The table lists 7 sheets that contain selenium with their ionisation energy, electron affinity and minimum direct gap. We calculate all values with PBEsol in Quantum ESPRESSO. The crystal structures come from an earlier relaxation with PBE+D3(BJ).

```
crystal,form,ionisation energy (eV),electron affinity (eV),minimum direct gap (eV)
MoSe2,"turned 180°, Se over Se",5.34,3.944,1.6
TiSeS,single layer,6.17,5.757,0.8
ZrHf3Se4S4,2 layers,5.73,5.168,0.6
PtSe2,2 layers,4.82,4.647,0.8
WSe2,4 layers,4.87,3.883,1.6
PtSnSe4,2 layers,5.35,4.848,0.7
As2Se3,3 layers,5.13,4.768,0.4
```

WSe2 shows the smallest electron affinity, 3.883 eV. TiSeS shows the largest, 5.757 eV. Crystals with a higher ionisation energy mostly have a larger electron affinity as well. PtSe2 has an ionisation energy of 4.82 eV and an electron affinity of 4.647 eV. MoSe2 has a higher ionisation energy, 5.34 eV. Its electron affinity, 3.944 eV, is nonetheless smaller. This pair goes against the trend. MoSe2 and PtSnSe4 have nearly the same ionisation energy, 5.34 eV and 5.35 eV. Their electron affinity differs clearly: 3.944 eV against 4.848 eV.